Selected crystals of space group Fm-3m and their calculated mean nearest-neighbour distance and band gap

Listed below are 15 crystals of space group Fm-3m together with their mean nearest-neighbour distance and band gap. These quantities were computed with PBE, and the calculations were run in SIESTA 5.4.2. Unlike the other quantities, the mean atomic mass is determined by the formula alone and was not calculated.

\begin{tabular}{lrrr}
\hline
crystal & mean nearest-neighbour distance (Å) & mean atomic mass (u) & band gap (eV) \\
\hline
K2LiAlF6 & 2.0742 & 22.61 & 7.44 \\
NaSbF6 & 1.9872 & 32.34 & 4.26 \\
Ca2ZrSnO6 & 2.2261 & 38.61 & 3.47 \\
La2ScGaO6 & 2.1414 & 48.85 & 3.14 \\
LaCl3 & 3.1020 & 61.31 & 2.44 \\
K2YAuCl6 & 2.8675 & 57.68 & 2.34 \\
CsTlF3 & 2.5179 & 78.86 & 1.97 \\
SrCaTi2O6 & 2.1192 & 31.94 & 1.81 \\
FeCo8S8 & 2.1479 & 46.11 & 0.00 \\
Sr2TiTaO6 & 2.1665 & 50.01 & 0.00 \\
In6IrSi2O8 & 2.0084 & 62.66 & 0.00 \\
BaZr3 & 3.2610 & 102.75 & 0.00 \\
AuMo3 & 2.7734 & 121.21 & 0.00 \\
Ba2ScNbSe6 & 2.8006 & 88.63 & 0.00 \\
ZrTaCl6 & 2.4192 & 60.61 & 0.00 \\
\hline
\end{tabular}

Crystals with a higher mean atomic mass generally have a larger mean nearest-neighbour distance as well, although the relation is not strict. One deviation concerns In6IrSi2O8 and Ca2ZrSnO6. The mean atomic mass is higher for In6IrSi2O8, at 62.66 u against 38.61 u, but the mean nearest-neighbour distance of In6IrSi2O8, 2.0084 Å, is smaller than that of Ca2ZrSnO6, 2.2261 Å. With mean atomic masses of 61.31 u and 60.61 u, LaCl3 and ZrTaCl6 are nearly alike in this respect. Their mean nearest-neighbour distances, however, are 3.1020 Å and 2.4192 Å respectively. The values of the mean nearest-neighbour distance span the interval between 1.9872 Å, found for NaSbF6, and 3.2610 Å, found for BaZr3.